### Crystals that contain nitrogen compared by mean nearest-neighbour distance and band gap

For 9 crystals that contain nitrogen we tabulate the mean nearest-neighbour distance and band gap. These are computed results, obtained with SCAN using GPAW. Bear in mind that the mean atomic mass is a property of the formula alone and not an output of the calculations.

| crystal | mean nearest-neighbour distance (Å) | band gap (eV) | mean atomic mass (u) |
|---|---|---|---|
| ZrHf2CN2 (Pm) | 2.2611 | 0.0 | 81 |
| InN (zinc blende) | 2.1584 | 0.0 | 64 |
| NbN (WC type) | 2.2240 | 0.0 | 53 |
| NbN (NiAs type) | 2.2286 | 0.0 | 53 |
| GaN (rock salt) | 2.1130 | 1.0 | 42 |
| GaN (zinc blende) | 1.9665 | 2.1 | 42 |
| NaLiNb2N4 (P2/m) | 2.1684 | 1.4 | 34 |
| AlN (zinc blende) | 1.8926 | 3.9 | 20 |
| B4AsN3 (P3m1) | 1.6127 | 0.0 | 20 |

Of the crystals listed, ZrHf2CN2 has the largest mean nearest-neighbour distance (2.2611 Å) and B4AsN3 the smallest (1.6127 Å). There is a tendency, rather than a strict rule, for a larger mean nearest-neighbour distance to accompany a higher mean atomic mass. Compare NbN (WC type) with InN. The mean nearest-neighbour distance is 2.2240 Å for NbN (WC type) and 2.1584 Å for InN, so NbN (WC type) has the larger mean nearest-neighbour distance, but its mean atomic mass is lower: 53 u against 64 u. Although InN and NaLiNb2N4 are almost matched in mean nearest-neighbour distance (2.1584 Å versus 2.1684 Å), they are well apart in mean atomic mass (64 u versus 34 u).